The following table summarises calculated density, formation energy and volume per atom for 20 crystals of space group Imm2, obtained with PET-MAD-S 1.6 in UPET 0.3.1. Of the quantities in the table, the mean atomic mass is the one that follows from the formula rather than from a calculation.

```
crystal       density (g/cm³)  formation energy (eV/atom)  volume per atom (Å³)  mean atomic mass (u)
AlGaAsP3                  3.3                     −0.1459                21.872                 44.09
Al3Ga2As2P3               3.6                     −0.5995                21.358                 46.32
Si4SnC                    3.7                      0.3401                18.375                 40.51
ZrSi4C5                   3.8                     −0.1992                11.386                 26.36
Si4SnC5                   4.2                     −0.0604                11.376                 29.11
Ga2In3P5                  4.5                     −0.4128                23.401                 63.88
Si2Ge3Sn                  4.6                      0.0388                23.565                 65.46
Al2MoB2                   4.6                      0.0445                12.326                 34.31
Mo2Si3C5                  4.9                      0.2317                11.343                 33.62
Ga3In2Sb3P2               5.3                     −0.2836                27.292                 86.60
Ge9Sn                     5.3                      0.0198                24.159                 77.24
Ga5Sb2As3                 5.4                     −0.3430                25.130                 81.69
GeSn                      5.5                      0.0478                29.096                 95.67
Na2Bi2Se3S                5.9                     −0.8357                25.684                 91.61
Ga2InN3                   6.5                     −0.4576                12.648                 49.38
Ga2MoB2                   6.9                      0.1620                12.435                 51.40
In2MoB2                   7.4                      0.3940                15.570                 69.44
HfMoP2                    8.7                     −1.0079                16.001                 84.10
TaWMo2Si4Ge4              9.2                     −0.1753                14.386                 79.96
Ta3NbWC5                 13.3                     −0.5394                10.980                 87.97
```

Sorting the crystals by mean atomic mass reveals a general tendency for the density to be higher where the mean atomic mass is higher. Comparing GeSn with TaWMo2Si4Ge4 shows a departure from the tendency: GeSn has the higher mean atomic mass (95.67 u versus 79.96 u) but the lower density (5.5 g/cm³ versus 9.2 g/cm³). Why is GeSn less dense than TaWMo2Si4Ge4, when its atoms are heavier? The explanation lies in the volumes: each atom of GeSn occupies 29.096 Å³, each atom of TaWMo2Si4Ge4 only 14.386 Å³, and since density is mean atomic mass over volume per atom, this difference decides the outcome. A further exception is found in Ga3In2Sb3P2 and Ga2MoB2. With 86.60 u, Ga3In2Sb3P2 has a higher mean atomic mass than Ga2MoB2, which has 51.40 u, but the density of Ga3In2Sb3P2, 5.3 g/cm³, is lower than the 6.9 g/cm³ of Ga2MoB2. Although the atoms of Ga3In2Sb3P2 are heavier than those of Ga2MoB2, Ga3In2Sb3P2 is the less dense of the two. This is because its volume per atom is larger, 27.292 Å³ compared with 12.435 Å³, and density is mean atomic mass divided by volume per atom. The mean atomic mass is nearly identical for Ga3In2Sb3P2 and Ta3NbWC5, at 86.60 u and 87.97 u, but their density differs markedly, being 5.3 g/cm³ and 13.3 g/cm³ respectively. The 3 crystals that contain aluminium have a mean density of 3.8 g/cm³, while the mean for the remaining crystals is 6.2 g/cm³.